## Crystals of space group P4/mmm that contain oxygen, with calculated minimum optical phonon frequency and density

For 10 crystals of space group P4/mmm that contain oxygen, the minimum optical phonon frequency and density were calculated with rigid-ion Morse in LAMMPS 22 Jul 2025 and collected in the table below. Mean atomic masses were taken from the composition given by each formula and were not part of the calculated results.

| crystal | mean atomic mass (u) | min. optical phonon at Γ (cm⁻¹) | density (g/cm³) |
|---|---|---|---|
| CaZrAl2O6 | 28 | −132.98 | 4.756 |
| SrSc2TiO6 | 32 | −262.35 | 4.029 |
| SrAl2SnO6 | 36 | −139.64 | 5.710 |
| Zr3GeO8 | 40 | −183.09 | 6.205 |
| BaAl2SnO6 | 41 | −140.89 | 6.272 |
| BaSc2SnO6 | 44 | −182.61 | 5.492 |
| BaSrZr2O6 | 50 | 75.83 | 5.734 |
| Ba2SrZr3O9 | 52 | 69.80 | 5.896 |
| Ba3ZrSn2O9 | 59 | 81.50 | 6.846 |
| BaSrO2 | 64 | 77.79 | 5.606 |

A higher mean atomic mass mostly went together with a higher minimum optical phonon frequency. Compared with CaZrAl2O6, Zr3GeO8 had a higher mean atomic mass, 40 u against 28 u, but a lower minimum optical phonon frequency, −183.09 cm⁻¹ against −132.98 cm⁻¹, contrary to the tendency.

The phonon frequencies in the table were recorded with imaginary values shown as negative ones. Any such value indicated that the structure was unstable in this form. Whether every one of these crystals can be made was not shown by these calculations. Some of them exist only on paper.